The net spin moment per atom and volume per atom in this table belong to 11 crystals of four elements and result from calculations with PBE in VASP.

```
crystal        structure  net moment per atom (μB)  volume per atom (Å³)
Mn3Co4WP4             Pm                     0.841                 11.57
Mn6GeSnC2         P4/mmm                     0.634                 11.33
SrHfFe2O6            R32                     0.607                 11.09
VFeCoGe            F-43m                     0.493                 11.88
K2FeCoSe4             C2                     0.128                 27.45
HfTi2VS8              P2                     0.083                 21.40
HfTi2VO8              P2                     0.083                 12.19
NaCoPd2Si2          Imm2                     0.000                 15.58
Sr4Ni3Au6Hg13      P-6m2                     0.000                 24.14
RbCaMn4Sb4        P4/mmm                     0.000                 26.21
Ti6Co8Ni8Si7       Fm-3m                     0.000                 11.89
```

K2FeCoSe4 has the largest volume per atom in the table, 27.45 Å³, and SrHfFe2O6 has the smallest, 11.09 Å³. Sort the table by volume per atom, and the net spin moment per atom mostly decreases along it. Compare K2FeCoSe4 and Ti6Co8Ni8Si7: the volume per atom is 27.45 Å³ for K2FeCoSe4 and 11.89 Å³ for Ti6Co8Ni8Si7, while the net spin moment per atom is 0.128 μB and 0.000 μB. So K2FeCoSe4 has the larger volume per atom but a larger net spin moment per atom. The volume per atom is 11.88 Å³ for VFeCoGe and 11.89 Å³ for Ti6Co8Ni8Si7, almost equal. The net spin moment per atom, however, is 0.493 μB for VFeCoGe and 0.000 μB for Ti6Co8Ni8Si7.